The table lists the density of states near the Fermi level and mean nearest-neighbour distance of 19 films with (111) faces, calculated with PBEsol in VASP.

```
crystal         crystal structure                     film  DOS within 0.2 eV of the Fermi level (states/eV per atom)  mean nearest-neighbour distance (Å)
Zn2Ga4Au3(111)                  –  10 Å, Zn at the surface                                                        0.4                                2.575
LaB6(111)                   Pm-3m                   11.9 Å                                                        0.1                                1.832
Li5Al9In6(111)                  –  12 Å, In at the surface                                                        0.4                                2.814
Pt(111)                       fcc                   20.5 Å                                                        1.8                                2.763
ScPd3(111)             Cu3Au type                    9.1 Å                                                        0.7                                2.716
Co2Ni3(111)                     –  10 Å, Co at the surface                                                        1.3                                2.419
TaCo2Si3(111)                   –  12 Å, Ta at the surface                                                        0.3                                2.310
GaNi3(111)             Cu3Au type                    6.1 Å                                                        1.1                                2.453
La2MnGa6(111)                   –  10 Å, Ga at the surface                                                        0.6                                2.627
Ni3Au2(111)                     –  10 Å, Au at the surface                                                        1.2                                2.438
Al2Pt(111)           antifluorite                   17.0 Å                                                        0.4                                2.526
Au(111)                       fcc                    9.4 Å                                                        0.3                                2.877
Nb(111)                         –   8 Å, Nb at the surface                                                        1.3                                2.673
TaCo3(111)             Cu3Au type                   10.4 Å                                                        1.4                                2.489
ZnAg3(111)             Cu3Au type                    9.2 Å                                                        0.4                                2.804
Al2Au(111)           antifluorite                   13.9 Å                                                        0.4                                2.572
AuPd3(111)             Cu3Au type                    4.5 Å                                                        1.6                                2.750
Ni(111)                         –  10 Å, Ni at the surface                                                        1.7                                2.430
Co3Cu2Si4(111)                  –   9 Å, Cu at the surface                                                        0.4                                2.250
```

From these values, no systematic dependence of the mean nearest-neighbour distance on the density of states near the Fermi level can be identified. Of all entries, Au(111) has the largest mean nearest-neighbour distance, at 2.877 Å, and LaB6(111) the smallest, at 1.832 Å.